Results for point defects in crystals that contain oxygen: maximum gap near the Fermi level and maximum atomic spin moment

Listed below are 6 point defects in crystals that contain oxygen together with their maximum gap near the Fermi level and maximum atomic spin moment. Each value comes from a calculation with HSE06@PBE in GPAW. The calculations were performed on crystal structures previously relaxed with r2SCAN.

| crystal | crystal structure | defect | max. gap near the Fermi level (eV) | max. spin moment of an atom (μB) |
|---|---|---|---|---|
| CaSeO4 | I4_1/a | H-doped, cell of 24 atoms | 2.17 | 0.152 |
| SrSnO3 | Imma | N-doped, cell of 40 atoms | 2.19 | 0.275 |
| AlInO3 | R-3 | N-doped, cell of 40 atoms | 2.40 | 0.265 |
| Mg2Zr3O8 | P6_3mc | Zr vacancy, cell of 25 atoms | 2.64 | 0.473 |
| GaBO3 | R-3c | B vacancy, cell of 39 atoms | 3.18 | 0.519 |
| LiTaO3 | R3c | Hg-doped, cell of 70 atoms | 3.87 | 0.359 |

The maximum gap near the Fermi level and the maximum atomic spin moment mostly move in the same direction. A crystal with a larger maximum gap near the Fermi level usually also has a larger maximum atomic spin moment. One exception: N-doped AlInO3 has a larger maximum gap near the Fermi level than N-doped SrSnO3 (2.40 eV against 2.19 eV), while the maximum atomic spin moment of N-doped AlInO3 is smaller (0.265 μB against 0.275 μB). At the upper end of the maximum gap near the Fermi level values is Hg-doped LiTaO3, with 3.87 eV. At the lower end is H-doped CaSeO4, with 2.17 eV.